**Computed lattice parameter a, density and formation energy for a set of crystals of space group P-6m2 that contain sulfur**

For 19 crystals of space group P-6m2 that contain sulfur, the lattice parameter a, density and formation energy were calculated with PBE+D3(BJ), using VASP. The table collects the results. The mean atomic mass is not a calculated result. It follows directly from the formula.

| crystal | mean atomic mass (u) | a (Å) | density (g/cm³) | formation energy (eV/atom) |
|---|---|---|---|---|
| TaMnS4 | 61 | 3.21 | 5.847 | -0.8539 |
| HfNbMo2S8 | 60 | 3.27 | 5.364 | -1.1114 |
| HfTeS | 113 | 3.61 | 7.636 | -1.0371 |
| ZnCuS2 | 48 | 3.82 | 4.308 | -0.3119 |
| VMoS4 | 46 | 3.14 | 4.520 | -0.9990 |
| VW2MoS8 | 64 | 3.15 | 6.228 | -0.9733 |
| NbPS4 | 42 | 3.23 | 3.877 | -0.4626 |
| PtMoTe2S2 | 102 | 3.48 | 8.104 | -0.0703 |
| TiReS4 | 60 | 3.26 | 5.691 | -0.8451 |
| NbMo3S8 | 53 | 3.19 | 5.022 | -1.0353 |
| TaW3Se4S4 | 98 | 3.25 | 8.609 | -0.7990 |
| ReSeS | 99 | 3.16 | 9.210 | -0.2312 |
| VMoTe2S2 | 78 | 3.31 | 6.560 | -0.5829 |
| VSbS4 | 50 | 3.34 | 4.339 | -0.4011 |
| GaCuS2 | 49 | 3.69 | 4.080 | -0.3235 |
| PtMo3S8 | 62 | 3.19 | 5.832 | -0.6905 |
| Ti3ReS8 | 49 | 3.28 | 4.519 | -1.0526 |
| VMo3S8 | 50 | 3.15 | 4.828 | -1.0034 |
| VReS4 | 61 | 3.13 | 6.253 | -0.7139 |

In general, the density is higher where the mean atomic mass is higher, though not in every case. Compare GaCuS2 with VMoS4: a higher mean atomic mass for GaCuS2 (49 u against 46 u) comes with a lower density (4.080 g/cm³ against 4.520 g/cm³).

Why is GaCuS2 the less dense crystal despite its heavier atoms? Its atoms take up more room, 20.1 Å³ per atom compared with 16.8 Å³ for VMoS4. Since density is mean atomic mass divided by volume per atom, this accounts for the difference. HfTeS and TaW3Se4S4 also break the trend. The mean atomic mass of HfTeS is higher (113 u vs. 98 u), but its density is lower (7.636 g/cm³ vs. 8.609 g/cm³). Volume per atom: 24.5 Å³ for HfTeS, 18.9 Å³ for TaW3Se4S4. This explains why HfTeS is less dense than TaW3Se4S4 even with the heavier atoms, because density is mass per atom divided by volume per atom.